## The change in volume per atom and distance to the site's neighbours of tin-doped crystals

Below, the change in volume per atom and distance to the site's neighbours of 16 tin-doped crystals are shown. These values were obtained from r2SCAN+rVV10 calculations in the unnamed plane-wave code.

\begin{tabular}{lrrrr}
\hline
crystal & crystal structure & defect & change in volume (\%) & mean distance to neighbours (Å) \\
\hline
In2O3 & R-3c & Sn-doped, cell of 40 atoms & 0.6 & 2.105 \\
GaCuHg2Se4 & I-4 & Sn-doped, cell of 40 atoms & 1.9 & 2.635 \\
YScPt2Bi2 & P-4m2 & Sn-doped, cell of 24 atoms & -0.6 & 2.740 \\
PbSb2O6 & P-31m & Sn-doped, cell of 54 atoms & -1.1 & 2.064 \\
Al3CoNi2 & P-3m1 & Sn-doped, cell of 36 atoms & 1.8 & 2.549 \\
InSe & P6\_3/mmc & Sn-doped, cell of 32 atoms & 0.7 & 2.764 \\
FeGe2 & I4/mcm & Sn-doped, cell of 24 atoms & 3.0 & 2.953 \\
HgTe & zinc blende & Sn-doped, cell of 32 atoms & 1.8 & 3.029 \\
ZnTe & zinc blende & Sn-doped, cell of 32 atoms & 3.2 & 3.012 \\
Al8SbAs7 & C2 & Sn-doped, cell of 32 atoms & 1.5 & 2.701 \\
Sc2Ge2Te5 & P-3m1 & Sn-doped, cell of 36 atoms & 0.6 & 3.085 \\
YGaO3 & Pnma & Sn-doped, cell of 40 atoms & 3.4 & 2.115 \\
Y2O3 & C2/m & Sn-doped, cell of 30 atoms & 0.4 & 2.439 \\
SrTiO3 & cubic perovskite & Sn-doped, cell of 40 atoms & 1.5 & 2.010 \\
ZnP2 & Pna2\_1 & Sn-doped, cell of 24 atoms & 2.8 & 2.559 \\
Al6Ge5 & R-3c & Sn-doped, cell of 44 atoms & 1.3 & 2.767 \\
\hline
\end{tabular}

At the top of the range in change in volume per atom stands Sn-doped YGaO3, with 3.4 %. At the bottom stands Sn-doped PbSb2O6, with -1.1 %. In this table, no clear relation is seen between distance to the site's neighbours and change in volume per atom. The distance to the site's neighbours is almost equal for Sn-doped In2O3 (2.105 Å) and Sn-doped YGaO3 (2.115 Å). The change in volume per atom, however, is 0.6 % for Sn-doped In2O3 and 3.4 % for Sn-doped YGaO3.